# Computed surface energy and mean nearest-neighbour distance of films that contain scandium

The table below lists the surface energy and mean nearest-neighbour distance of 12 films that contain scandium, all calculated with SevenNet-0+D3(BJ) in SevenNet 0.13.0.

```
crystal          crystal structure    film  surface energy (J/m²)  mean nearest-neighbour distance (Å)
ScNiSb(110)           half-Heusler   8.5 Å                  1.548                               2.5449
ScCuS2(11-20)                 P3m1   9.4 Å                  1.028                               2.2989
YScN2(110)                  P4/mmm  11.7 Å                  1.391                               2.2755
Sc3InN4(100)                I4/mmm   4.5 Å                  1.433                               2.1426
Sc3AlIn2N6(100)               C2/m   6.8 Å                  1.056                               2.1383
Sc4AlN5(100)                  C2/m   9.1 Å                  3.620                               2.0577
ScAl5N6(010)                  C2/m   4.4 Å                  4.160                               2.0229
Sc3Al2N5(110)                 C2/m  11.6 Å                  2.824                               2.0129
ScNbO4(001)                   P2/c   7.6 Å                  1.480                               1.9394
ScTaO4(001)                   P2/c   5.1 Å                  1.416                               1.9105
ScVO4(001)                  I4_1/a  10.6 Å                  0.715                               1.8159
Sc2TiSiO7(010)                  Cm  13.2 Å                  1.488                               1.7839
```

Across these crystals, the mean nearest-neighbour distance and the surface energy do not appear to be related in any obvious way. The mean surface energy is 2.915 J/m² for the 4 crystals that contain aluminium and 1.312 J/m² for all the others.